## Density, volume per atom and formation energy for a set of crystals of three elements

We calculated the density, volume per atom and formation energy of 8 crystals of three elements with PBE, using VASP 6.6.1. The results are collected in the table.

| crystal | structure | density (g/cm³) | volume per atom (Å³) | formation energy (eV/atom) |
|---|---|---|---|---|
| V2PN | R-3m | 5.46 | 11.161 | -0.83 |
| ZnCuO2 | Cm | 5.51 | 12.116 | -0.89 |
| Nb5SiC6 | P31m | 6.13 | 12.739 | -0.25 |
| TiTaRu2 | Heusler | 11.68 | 15.315 | -0.54 |
| Ti3TlC | Pm-3m | 7.74 | 15.454 | -0.47 |
| MnPdAs | P-62m | 8.16 | 16.025 | -0.24 |
| AlWBi | I4mm | 12.27 | 18.937 | 0.48 |
| Cd3TeSe2 | P3m1 | 5.41 | 31.887 | -0.55 |

As a rule, the density is higher where the formation energy is higher, though the rule is not strict. One exception is Nb5SiC6. Its formation energy is higher than that of TiTaRu2 (-0.25 eV/atom against -0.54 eV/atom), and still its density, at 6.13 g/cm³, is lower than that of TiTaRu2, at 11.68 g/cm³. Likewise, Cd3TeSe2 does not follow the tendency when set beside ZnCuO2. Although Cd3TeSe2 has a higher formation energy than ZnCuO2 (-0.55 eV/atom and -0.89 eV/atom), its density is lower, at 5.41 g/cm³ against 5.51 g/cm³ for ZnCuO2. The formation energy ranges from -0.89 eV/atom for ZnCuO2 to 0.48 eV/atom for AlWBi.